**Point defects in crystals that contain sulfur compared by maximum gap near the Fermi level and maximum atomic spin moment**

Below are 8 point defects in crystals that contain sulfur. For each, maximum gap near the Fermi level and maximum atomic spin moment were computed with mBJ in VASP 6.6.1. The structures were relaxed beforehand with r2SCAN.

```
crystal    crystal structure                              defect  max. gap near the Fermi level (eV)  max. spin moment of an atom (μB)
PbSnS2                  Amm2  S-on-Pb antisite, cell of 24 atoms                                0.40                              0.78
AgGaS2                 I-42d                              25% Pt                                0.57                              0.58
Ge2Se3S                   C2                            16.7% As                                1.04                              0.41
Mg2SeS                 P-4m2          As-doped, cell of 32 atoms                                2.87                              0.37
Be4Se3S                P-43m        Be vacancy, cell of 63 atoms                                3.05                              0.36
CdS                 wurtzite          Au-doped, cell of 36 atoms                                1.71                              0.32
BeS              zinc blende                            6.25% As                                3.27                              0.31
Li2GePbS4              I-42m          Sb-doped, cell of 32 atoms                                1.59                              0.15
```

Sort the rows by maximum atomic spin moment, and the maximum gap near the Fermi level mostly falls. The Be vacancy in Be4Se3S and Sb-doped Li2GePbS4 go against this. The Be vacancy in Be4Se3S has the larger maximum atomic spin moment (0.36 μB against 0.15 μB) but the larger maximum gap near the Fermi level (3.05 eV against 1.59 eV).